### Zinc vacancies and their maximum atomic spin moment, maximum gap near the Fermi level and defect formation energy

The table below lists the maximum atomic spin moment, maximum gap near the Fermi level and defect formation energy of 7 zinc vacancies, all calculated at the PBE level with CP2K.

```
crystal    crystal structure                        defect  max. spin moment of an atom (μB)  max. gap near the Fermi level (eV)  defect formation energy (eV)
MgZnO2                 P-4m2  Zn vacancy, cell of 31 atoms                              0.37                               1.861                          5.88
Mg3Zn2O5                C2/m  Zn vacancy, cell of 29 atoms                              0.27                               2.604                          4.47
Mg2ZnO3                 C2/m  Zn vacancy, cell of 35 atoms                              0.20                               2.975                          4.93
HfZn2O4               spinel  Zn vacancy, cell of 27 atoms                              0.19                               2.657                          5.32
Mg3ZnO4                Pm-3m  Zn vacancy, cell of 31 atoms                              0.17                               2.741                          3.68
ZnCdSeS                 Pmm2  Zn vacancy, cell of 31 atoms                              0.00                               1.060                          3.55
ZnCd2Se2S               Imm2  Zn vacancy, cell of 29 atoms                              0.00                               0.922                          3.51
```

The defect formation energy and the maximum atomic spin moment broadly rise together: where the one is higher, the other is usually larger as well. The tendency does not hold for the Zn vacancy in HfZn2O4 and the Zn vacancy in Mg3Zn2O5. Although the defect formation energy of the Zn vacancy in HfZn2O4 is higher (5.32 eV as against 4.47 eV), its maximum atomic spin moment of 0.19 μB is smaller than the 0.27 μB of the Zn vacancy in Mg3Zn2O5. No crystal in the table exceeds the Zn vacancy in MgZnO2 in defect formation energy (5.88 eV), and none falls below the Zn vacancy in ZnCd2Se2S (3.51 eV).